**Calculated minimum direct gap and formation energy for crystals of space group P-6m2**

This table gives 14 crystals of space group P-6m2 with their minimum direct gap and formation energy, calculated in GPAW with r2SCAN+D3(BJ). The mean atomic mass is fixed by the formula and is not a result of the runs.

| crystal | minimum direct gap (eV) | mean atomic mass (u) | formation energy (eV/atom) |
|---|---|---|---|
| Al2TeSe | 1.70 | 65 | -0.59 |
| Ga2SeS | 1.65 | 63 | -0.75 |
| B4AsN3 | 0.22 | 20 | 0.18 |
| In2TeSe | 0.42 | 109 | -0.54 |
| WSnS4 | 1.31 | 72 | -0.54 |
| Mo2Se3S | 0.67 | 77 | -0.83 |
| W2Se3S | 0.76 | 106 | -0.71 |
| CaPbO2 | 2.26 | 70 | -2.03 |
| ZnSnTeSe | 0.74 | 98 | -0.23 |
| BaCaO2 | 3.34 | 52 | -2.84 |
| WMoS4 | 1.58 | 68 | -1.04 |
| GaInS2 | 1.53 | 62 | -0.78 |
| InTe | 0.77 | 121 | -0.45 |
| Al2SeS | 2.72 | 41 | -0.93 |

On the whole, formation energy runs against minimum direct gap: the larger the minimum direct gap, the lower the formation energy, with exceptions. One exception: the minimum direct gap of Al2TeSe is larger than that of Mo2Se3S, 1.70 eV against 0.67 eV, yet its formation energy, -0.59 eV/atom, is higher than -0.83 eV/atom.